**Table of extinction coefficient at 193 nm and extinction coefficient at 589 nm: crystals that contain magnesium**

The following table gives extinction coefficient at 193 nm and extinction coefficient at 589 nm for 14 crystals that contain magnesium. These are calculated values, obtained with VASP at the HSE06 level.

```
crystal       structure  extinction coefficient at 193 nm  extinction coefficient at 589 nm
MgSiO3             Cmcm                             0.000                             0.000
Mg5HgO6           P-6m2                             0.284                             0.113
Mg4ZnHgO6         P-3m1                             0.393                             0.000
Mg3BN3           P4/mmm                             0.488                             0.038
Mg4ZnSnO6         P-3m1                             0.574                             1.102
Mg3ZnSe4          P-43m                             1.601                             0.000
MgSe        zinc blende                             1.688                             0.000
MgGe2SeS2        I4/mmm                             1.804                             2.340
Mg2AsP7              P1                             2.439                             0.097
MgSiAs2           I-42d                             2.544                             0.001
Mg3BeGe4P8           C2                             2.561                             0.010
MgAs4            P2_1/c                             2.648                             0.374
Mg2ZnAs2           P3m1                             2.723                             0.141
MgSe          rock salt                             2.826                             0.000
```

In this table there is no clear relationship between extinction coefficient at 193 nm and extinction coefficient at 589 nm.